We calculated the density and lattice parameter a of 9 crystals of space group Fm-3m that contain fluorine. The calculations used LDA and were run in VASP. The mean atomic mass comes from the formula, not from the calculations.

| crystal | density (g/cm³) | mean atomic mass (u) | a (Å) |
|---|---|---|---|
| Cs2RbBiF6 | 5.12 | 67 | 9.561 |
| Cs2InBiF6 | 5.56 | 70 | 9.440 |
| CsTlF3 | 6.46 | 79 | 9.325 |
| Cs2AgBiF6 | 6.10 | 70 | 9.119 |
| Cs2TlFeF6 | 5.89 | 64 | 8.971 |
| Cs2TlNiF6 | 6.47 | 64 | 8.707 |
| Cs2NaAlF6 | 4.85 | 43 | 8.379 |
| ZrCoF6 | 3.54 | 33 | 7.916 |
| K2SiF6 | 3.10 | 24 | 7.786 |

- Crystals with a larger lattice parameter a mostly have a higher mean atomic mass as well.
- An exception to the trend: Cs2RbBiF6 has a larger lattice parameter a than CsTlF3 (9.561 Å against 9.325 Å), but a lower mean atomic mass (67 u against 79 u).
- Of the crystals in the table, 3 contain bismuth. They average 9.373 Å in lattice parameter a. The remaining crystals average 8.514 Å.